For 6 crystals of three elements, transverse speed of sound, shear modulus and elastic constant C33 were calculated with MEAM, using LAMMPS.

| crystal | structure | transverse speed of sound (km/s) | shear modulus (GPa) | C33 (GPa) |
|---|---|---|---|---|
| MnFeNi2 | I-4m2 | 2.7 | 60.96 | 225.4 |
| MnFe2Co | P4mm | 2.8 | 64.42 | 241.3 |
| FeCoNi | I4mm | 2.9 | 70.22 | 284.9 |
| MnFeCo6 | P4/mmm | 3.0 | 77.48 | 266.6 |
| MnCoNi6 | P4/mmm | 3.1 | 81.88 | 255.2 |
| Al5CoNi4 | P4/mmm | 3.6 | 78.26 | 208.7 |

Of all crystals here, FeCoNi has the highest elastic constant C33 and Al5CoNi4 the lowest. Sorting by the elastic constant C33 leaves the transverse speed of sound without a clear pattern.